Computed minimum direct gaps of crystals that contain germanium

Calculations with SCAN in VASP 6.6.1 were carried out for 13 crystals that contain germanium. The table lists the resulting minimum direct gaps. All calculations used structures previously relaxed at the rev-vdW-DF2 level. The mean atomic mass was not a result of the calculations. It followed from the chemical formula.

| crystal | mean atomic mass (u) | minimum direct gap (eV) |
|---|---|---|
| Ge2As2Te4S (R3m) | 93.1 | 0.5 |
| GeSb2Te3Se (Cm) | 111.1 | 0.2 |
| GePbO2 (Cmc2_1) | 78.0 | 2.0 |
| Ge2SbAsTe5 (P3m1) | 108.9 | 0.2 |
| GeBi2Sb2Te7 (P-3m1) | 135.6 | 0.2 |
| GeSb2Te4 (R3m) | 118.1 | 0.2 |
| GeSb2Te2Se2 (R3m) | 104.2 | 0.4 |
| GeSnS2 (Cmc2_1) | 63.9 | 1.2 |
| GeSnS2 (P2_1/m) | 63.9 | 1.1 |
| MgGe2SnS5 (P3m1) | 49.8 | 0.6 |
| Ge2SeS (Pmn2_1) | 64.1 | 1.2 |
| GeBiSbS4 (R3m) | 75.9 | 0.3 |
| GeSnO2 (P2_1/m) | 55.8 | 2.1 |

Averaged over the 6 crystals that contain antimony, the minimum direct gap was 0.2 eV. For the rest it was 1.2 eV. In most cases, the crystals with the higher mean atomic mass showed the smaller minimum direct gap. GePbO2 and MgGe2SnS5 went against this trend. GePbO2 had the higher mean atomic mass of the two (78.0 u against 49.8 u), yet its minimum direct gap was larger: 2.0 eV against 0.6 eV. Comparing Ge2As2Te4S with GeBiSbS4 gave one more exception. For Ge2As2Te4S, the mean atomic mass was higher (93.1 u as opposed to 75.9 u), whereas the minimum direct gap was larger (0.5 eV as opposed to 0.3 eV).